### Maximum gap near the Fermi level, distance to the site's neighbours and change in volume per atom across point defects in crystals that contain silicon

The table lists maximum gap near the Fermi level, distance to the site's neighbours and change in volume per atom for 16 point defects in crystals that contain silicon. All values were calculated with r2SCAN in the unnamed plane-wave code.

\begin{tabular}{lrrrrr}
\hline
crystal & crystal structure & defect & max. gap near the Fermi level (eV) & mean distance to neighbours (Å) & change in volume (\%) \\
\hline
Si3GeO8 & P2/m & Al-doped, cell of 48 atoms & 4.892 & 1.8662 & 0.910 \\
SiGe3O8 & C2 & Sb-doped, cell of 24 atoms & 1.903 & 1.9762 & 6.605 \\
Si3Ge3N8 & Imm2 & In-doped, cell of 28 atoms & 2.815 & 2.0364 & 3.681 \\
Cs2SiF6 & Fm-3m & Sb-doped, cell of 36 atoms & 3.891 & 2.0374 & 2.948 \\
Si4SnC5 & R3m & Sb-doped, cell of 70 atoms & 1.256 & 2.1063 & 1.273 \\
SiC & R3m & 14.3\% Sb & 0.999 & 2.1667 & 7.439 \\
ZrSiO4 & I4\_1/amd & 25\% Sc & 5.199 & 2.2258 & -0.043 \\
ZnCdSi2P4 & I-4 & Ga-doped, cell of 40 atoms & 1.677 & 2.4035 & 0.059 \\
CdSiP2 & I-42d & 10\% Ga & 1.502 & 2.4376 & -0.929 \\
Si4Ge5Sn & I-4m2 & Ga-doped, cell of 30 atoms & 0.314 & 2.4412 & 0.458 \\
SiGe & P-6m2 & 2.78\% Al, +0.8\% biaxial strain in the (0001) plane & 0.527 & 2.4462 & 0.186 \\
VCoSi & half-Heusler & 25\% Pd & 0.694 & 2.4514 & 5.240 \\
ZnGa2SiAs4 & I-42m & In-doped, cell of 40 atoms & 1.240 & 2.5984 & 1.171 \\
ZnAg2SiTe4 & I-4 & Ga-doped, cell of 40 atoms & 1.035 & 2.6268 & 0.136 \\
SiSn & zinc blende & Sb-doped, cell of 32 atoms & 0.495 & 2.6410 & 0.556 \\
Ag2SiTe3 & Cmc2\_1 & Pb-doped, cell of 36 atoms & 0.370 & 3.1596 & 1.545 \\
\hline
\end{tabular}

ZrSiO4 with 25% Sc has the largest maximum gap near the Fermi level, at 5.199 eV. Ga-doped Si4Ge5Sn has the smallest, at 0.314 eV. Crystals with a larger maximum gap near the Fermi level mostly have a smaller distance to the site's neighbours. The tendency does not hold for ZrSiO4 with 25% Sc and Sb-doped SiGe3O8. The maximum gap near the Fermi level is 5.199 eV for ZrSiO4 with 25% Sc and 1.903 eV for Sb-doped SiGe3O8. The distance to the site's neighbours is 2.2258 Å for ZrSiO4 with 25% Sc and 1.9762 Å for Sb-doped SiGe3O8, so larger for ZrSiO4 with 25% Sc. Group the crystals. 3 of them contain oxygen, with a mean maximum gap near the Fermi level of 3.998 eV. The others give a mean of 1.293 eV.